Crystals of four elements: maximum zone-centre phonon frequency without LO shift, minimum direct gap and formation energy

Calculated with r2SCAN in the unnamed code, the maximum zone-centre phonon frequency without LO shift, minimum direct gap and formation energy of 14 crystals of four elements are listed here.

```
crystal,structure,"max. phonon at Γ, no LO shift (cm⁻¹)",minimum direct gap (eV),formation energy (eV/atom)
KLiTa2O6,R32,943,3.0,-2.86
ZrTiZn2O6,R3,756,3.6,-2.71
ZnHgSeS,Pmm2,265,0.5,-0.56
MgTi2GeO6,R3,737,2.2,-2.74
LuYSc2O6,Imm2,704,4.0,-3.77
LuAl2GaO6,R3,721,5.2,-3.05
Al2GaIn2Sb5,R3m,322,0.2,-0.23
Al4GaAsP4,R3m,477,2.3,-0.67
MgPb2TeO6,Fm-3m,770,3.4,-1.62
ZnAg2SnS4,I-4,340,1.0,-0.52
YSc3GaN5,R3m,658,1.6,-1.68
ZnCdPbO4,Pmma,606,0.3,-1.27
Mg2ZrTiO6,P4/mmm,876,1.7,-2.71
SiGe2SnO8,Pmmm,918,2.5,-1.96
```

As a rule, though not in every case, the crystals with a higher formation energy have a lower maximum zone-centre phonon frequency without LO shift. SiGe2SnO8 and LuYSc2O6 go against this tendency. The formation energy of SiGe2SnO8 is -1.96 eV/atom and that of LuYSc2O6 is -3.77 eV/atom, but the maximum zone-centre phonon frequency without LO shift of SiGe2SnO8, 918 cm⁻¹, is higher than that of LuYSc2O6, 704 cm⁻¹. Mg2ZrTiO6 and LuAl2GaO6 are also an exception: Mg2ZrTiO6 has the higher formation energy (-2.71 eV/atom against -3.05 eV/atom), yet its maximum zone-centre phonon frequency without LO shift is higher (876 cm⁻¹ against 721 cm⁻¹). The highest maximum zone-centre phonon frequency without LO shift is that of KLiTa2O6, at 943 cm⁻¹, and the lowest is that of ZnHgSeS, at 265 cm⁻¹.